# Distance to the site's neighbours, substitution energy and change in volume per atom in indium-doped crystals

This table reports calculated distance to the site's neighbours, substitution energy and change in volume per atom for 12 indium-doped crystals. The calculations used PET-OMat-S in UPET 0.3.1.

```
crystal     crystal structure                      defect  mean distance to neighbours (Å)  substitution energy (eV)  change in volume (%)
PbSe                rock salt  In-doped, cell of 32 atoms                            3.032                     0.417                  −0.9
Mg3Pb3SeS5               P3m1  In-doped, cell of 48 atoms                            2.919                     0.369                  −0.7
LiSn2SbO6                  R3  In-doped, cell of 30 atoms                            2.237                     0.119                  −0.5
SiGe2Sn                   R3m  In-doped, cell of 28 atoms                            2.612                     0.311                  −0.2
Sr4SnO6                  R-3c  In-doped, cell of 44 atoms                            2.231                     1.518                   0.2
ZnS                    P6_3mc  In-doped, cell of 32 atoms                            2.500                     1.344                   1.7
MgTiB2O6                  R-3  In-doped, cell of 40 atoms                            2.187                     3.055                   1.7
Zn2Al3                   Immm  In-doped, cell of 35 atoms                            2.947                     0.584                   2.0
Si15Ge                   Amm2  In-doped, cell of 32 atoms                            2.534                     1.312                   2.1
W2Si3C5                   R3m  In-doped, cell of 40 atoms                            2.170                     3.116                   2.6
Li2SiO3                Cmc2_1  In-doped, cell of 36 atoms                            2.062                     6.779                   5.4
YNbGe2O8                  I-4  In-doped, cell of 24 atoms                            2.160                     1.368                   6.1
```

Among the entries, the largest change in volume per atom belongs to In-doped YNbGe2O8, at 6.1 %, and the smallest to In-doped PbSe, at −0.9 %. In most cases, the substitution energy is higher where the change in volume per atom is larger.

In-doped Zn2Al3 and In-doped Sr4SnO6 run counter to this trend. The change in volume per atom is 2.0 % for In-doped Zn2Al3 and 0.2 % for In-doped Sr4SnO6, whereas the substitution energy is 0.584 eV and 1.518 eV, so that the substitution energy of In-doped Zn2Al3 is lower despite its larger change in volume per atom. Separating the 3 crystals that contain tin from the others gives mean change in volume per atom values of −0.2 % and 2.2 %, respectively.